We calculated the Young's modulus and bulk modulus of 15 crystals of two elements with CHGNet 0.3.0 in the chgnet package, and the table summarizes the results.

| crystal | Young's modulus (GPa) | bulk modulus (GPa) |
|---|---|---|
| LuMg (CsCl type) | 24 | 55 |
| MnF2 (rutile) | 63 | 61 |
| Fe3Si (Cu3Au type) | 85 | 64 |
| Ga2Au (antifluorite) | 11 | 71 |
| PtSn2 (fluorite) | 10 | 94 |
| Fe3Ge (Cu3Au type) | 58 | 105 |
| Fe3Sn (Cu3Au type) | 82 | 107 |
| MgPd3 (Cu3Au type) | 67 | 125 |
| ScN (rock salt) | 178 | 171 |
| GaPt3 (Cu3Au type) | 42 | 210 |
| ZrN (rock salt) | 134 | 220 |
| TiN (rock salt) | 201 | 252 |
| PtRu2 (CdI2 type) | 185 | 260 |
| GeC (rock salt) | 249 | 286 |
| NbN (I4_1md) | 222 | 442 |

Crystals with a higher Young's modulus mostly have a higher bulk modulus as well, though this is a tendency and not a strict rule. Fe3Si and GaPt3 go against this trend. Fe3Si has the higher Young's modulus of the two (85 GPa against 42 GPa), yet its bulk modulus (64 GPa) is lower than that of GaPt3 (210 GPa). The same kind of deviation appears when MnF2 is compared with PtSn2. The Young's modulus is higher for MnF2 than for PtSn2, at 63 GPa and 10 GPa respectively, whereas the bulk modulus is lower for MnF2 than for PtSn2, at 61 GPa against 94 GPa. Averaged over the 4 crystals that contain nitrogen, the bulk modulus is 271 GPa. For the remaining crystals the mean is 131 GPa.